For 10 crystals of space group P-3m1, the volume per atom and density were calculated in VASP with revTPSS. The results are tabulated here. The column of mean atomic mass comes from the chemical formula alone.

```
crystal   volume per atom (Å³)  mean atomic mass (u)  density (g/cm³)
TaNbC2                  11.689                    74           10.579
Zr2HfS6                 18.876                    61            5.408
YAl2Ge2                 20.505                    58            4.667
SrMg2Sb2                30.312                    76            4.161
Mg3Sb2                  26.121                    63            4.023
MnFe2Ni9                10.698                    58            8.988
Sb2O3                   13.885                    58            6.973
Pb3Te2S                 31.263                   151            8.046
HfTa5C6                 11.227                    96           14.239
TaMoC2                  10.988                    75           11.369
```

Of all entries, Pb3Te2S shows the largest volume per atom (31.263 Å³) and MnFe2Ni9 the smallest volume per atom (10.698 Å³). In most cases, the volume per atom is smaller where the density is higher. Compare Pb3Te2S and YAl2Ge2: density 8.046 g/cm³ against 4.667 g/cm³, volume per atom 31.263 Å³ against 20.505 Å³. Despite the higher density, Pb3Te2S has the larger volume per atom. The larger volume per atom of Pb3Te2S is outweighed by its heavier atoms, 151 u on average against 58 u for YAl2Ge2. That is why Pb3Te2S is denser. Mean volume per atom: 11.301 Å³ for the 3 crystals that contain carbon, 21.666 Å³ for the rest.